### Computed minimum direct gap and static permittivity for crystals of two elements

The table below collects the minimum direct gap and static permittivity for 16 crystals of two elements, computed with r2SCAN in the unnamed code.

```json
[
  {"crystal": "Y2O3", "structure": "P-3m1", "minimum direct gap (eV)": 5.20, "static relative permittivity": 18.8},
  {"crystal": "ZnTe", "structure": "zinc blende", "minimum direct gap (eV)": 1.79, "static relative permittivity": 10.5},
  {"crystal": "ThO2", "structure": "Pnma", "minimum direct gap (eV)": 4.02, "static relative permittivity": 35.9},
  {"crystal": "GaS", "structure": "Pnnm", "minimum direct gap (eV)": 2.44, "static relative permittivity": 10.2},
  {"crystal": "CdF2", "structure": "P4_2/mnm", "minimum direct gap (eV)": 3.57, "static relative permittivity": 7.2},
  {"crystal": "HfO2", "structure": "I4_1/amd", "minimum direct gap (eV)": 5.27, "static relative permittivity": 12.7},
  {"crystal": "MgCl2", "structure": "rutile", "minimum direct gap (eV)": 5.54, "static relative permittivity": 7.6},
  {"crystal": "HfO2", "structure": "Pca2_1", "minimum direct gap (eV)": 5.16, "static relative permittivity": 21.6},
  {"crystal": "CdP2", "structure": "Pna2_1", "minimum direct gap (eV)": 1.93, "static relative permittivity": 10.6},
  {"crystal": "HfSe2", "structure": "I-42d", "minimum direct gap (eV)": 2.46, "static relative permittivity": 7.2},
  {"crystal": "SnS2", "structure": "Fd-3m", "minimum direct gap (eV)": 1.61, "static relative permittivity": 12.6},
  {"crystal": "SiO2", "structure": "P6_222", "minimum direct gap (eV)": 6.49, "static relative permittivity": 4.3},
  {"crystal": "MgH2", "structure": "Pbcn", "minimum direct gap (eV)": 4.43, "static relative permittivity": 9.9},
  {"crystal": "PbF2", "structure": "Pnma", "minimum direct gap (eV)": 5.01, "static relative permittivity": 39.9},
  {"crystal": "ZrO2", "structure": "C2/m", "minimum direct gap (eV)": 5.19, "static relative permittivity": 14.8},
  {"crystal": "Al2O3", "structure": "R-3c", "minimum direct gap (eV)": 7.14, "static relative permittivity": 9.9}
]
```

There is no obvious connection in this table between the minimum direct gap of a crystal and its static permittivity. Of all the crystals here, PbF2 gives the highest static permittivity, 39.9, and SiO2 the lowest static permittivity, 4.3.